# The effective hole mass and minimum direct gap of crystals of four elements

Calculations with PBE+U in Quantum ESPRESSO provide the effective hole mass and minimum direct gap of 7 crystals of four elements, which are set out in the table below. The crystal structures used in these calculations had previously been relaxed with PBEsol. The column of mean atomic masses stands apart from the rest, as these values follow from the formula rather than from the calculations.

| crystal | structure | hole mass (mₑ) | mean atomic mass (u) | minimum direct gap (eV) |
|---|---|---|---|---|
| Si2SnCO8 | Immm | 1.711 | 26.2 | 2.8 |
| ScZnAlO4 | R3m | 2.392 | 28.8 | 3.7 |
| TiSi2SnO8 | Immm | 1.606 | 29.2 | 2.5 |
| HfSi2SnO8 | Immm | 1.573 | 40.1 | 2.6 |
| NaSbSeO | R3m | 1.029 | 59.9 | 1.8 |
| CuSbSeO | R3m | 0.414 | 70.1 | 1.3 |
| HfTiPb2O6 | P4/mmm | 0.451 | 73.7 | 2.4 |

Looking across the table, the effective hole mass is mostly smaller where the mean atomic mass is higher, even if this does not hold for every pair of crystals. ScZnAlO4 runs against this tendency: its mean atomic mass of 28.8 u is higher than that of Si2SnCO8 (26.2 u), yet its effective hole mass, 2.392 mₑ, is larger than the 1.711 mₑ found for Si2SnCO8. Of all the crystals listed, ScZnAlO4 shows the largest effective hole mass (2.392 mₑ), while the smallest effective hole mass belongs to CuSbSeO (0.414 mₑ).